Table of outward shift of the neighbours and maximum shift of a host atom for point defects in crystals that contain tellurium

This table lists the outward shift of the neighbours and maximum shift of a host atom of 20 point defects in crystals that contain tellurium. All values were calculated with PBE in CP2K.

| crystal | crystal structure | defect | mean outward shift of neighbours (Å) | max. shift of a host atom (Å) |
|---|---|---|---|---|
| PbTe | rock salt | Pb-on-Te antisite, cell of 32 atoms | 0.02 | 0.0 |
| Mg3CdTe4 | P-43m | Cd-on-Mg antisite, cell of 32 atoms | 0.02 | 0.0 |
| Pb4TeSeS2 | P2/m | S vacancy (site 2 of 2), cell of 31 atoms | -0.01 | 0.0 |
| SnSb2Te2S2 | – | S-on-Te antisite (next to 3 Sb), sheet, cell of 28 atoms | -0.04 | 0.1 |
| SnTe | rock salt | Te-on-Sn antisite, cell of 32 atoms | 0.06 | 0.1 |
| CsRbTeSe4 | Cm | Te-on-Se antisite (site 1 of 2), cell of 28 atoms | 0.04 | 0.1 |
| ZnCdHgTe3 | Imm2 | Zn-on-Cd antisite, cell of 30 atoms | -0.14 | 0.2 |
| PtTeSe | P-3m1 | Pt-on-Se antisite, cell of 24 atoms | -0.08 | 0.2 |
| PtTe2 | CdI2 type | Te-on-Pt antisite, cell of 27 atoms | 0.27 | 0.3 |
| NbRe3Te4S4 | R3m | S-on-Re antisite, cell of 24 atoms | -0.22 | 0.3 |
| LiBTeS | Pmm2 | B vacancy, cell of 31 atoms | 0.29 | 0.3 |
| ZnCd3Te2Se2 | P3m1 | Cd-on-Se antisite (next to 3 Cd and 1 Zn), cell of 32 atoms | 0.17 | 0.4 |
| W3TeS5 | – | W vacancy (next to 5 S and 1 Te), sheet, cell of 26 atoms | -0.02 | 0.5 |
| Ge4Te3S | Pm | Ge-on-Te antisite (site 3 of 3), cell of 32 atoms | -0.32 | 0.5 |
| ZnCdTe2 | P3m1 | Zn-on-Te antisite (next to 1 Cd and 3 Zn), cell of 36 atoms | 0.09 | 0.6 |
| Hg3Te2S | P3m1 | Hg-on-S antisite, cell of 24 atoms | 0.28 | 0.6 |
| Cd2TeSe | P-4m2 | Se vacancy, cell of 31 atoms | 0.03 | 0.8 |
| Cd5TeSe4 | R3m | Se vacancy (site 4 of 4), cell of 29 atoms | -0.28 | 0.9 |
| BiSbTe2Se | – | Bi vacancy, sheet, cell of 19 atoms | 0.27 | 2.2 |
| Hg5Te2S3 | R3m | S vacancy (site 2 of 3), cell of 29 atoms | -0.11 | 2.3 |

The outward shift of the neighbours spans a range from -0.32 Å for the Ge-on-Te antisite in Ge4Te3S to 0.29 Å for the B vacancy in LiBTeS. Sort the crystals by the maximum shift of a host atom, and the outward shift of the neighbours shows no clear pattern.